Below are Poisson's ratio, longitudinal speed of sound and elastic constant C13 for 8 crystals that contain indium. All numbers come from our own HSE06 calculations in the unnamed code.

\begin{tabular}{lrrrr}
\hline
crystal & structure & Poisson's ratio & longitudinal speed of sound (km/s) & C13 (GPa) \\
\hline
Ti2In & P6\_3/mmc & 0.268 & 5.7 & 35.9 \\
InNi3 & I4/mmm & 0.355 & 5.0 & 156.8 \\
InSb2BrO4 & P4/mmm & 0.289 & 4.5 & 35.3 \\
In2Rh & P4/mmm & 0.307 & 4.4 & 76.0 \\
InNi2Au & P4/mmm & 0.320 & 4.4 & 134.0 \\
Ta3In & P4/mmm & 0.285 & 4.4 & 122.2 \\
GaIn3Sb2P2 & R3m & 0.269 & 4.3 & 30.1 \\
KInSe2 & R-3m & 0.279 & 3.8 & 21.6 \\
\hline
\end{tabular}

The elastic constant C13 spans from 21.6 GPa for KInSe2 to 156.8 GPa for InNi3. The elastic constant C13 and the Poisson's ratio tend to rise together here: a higher elastic constant C13 usually comes with a higher Poisson's ratio. Compare Ti2In with KInSe2: the elastic constant C13 of Ti2In is higher (35.9 GPa against 21.6 GPa), and still its Poisson's ratio is lower, at 0.268 against 0.279.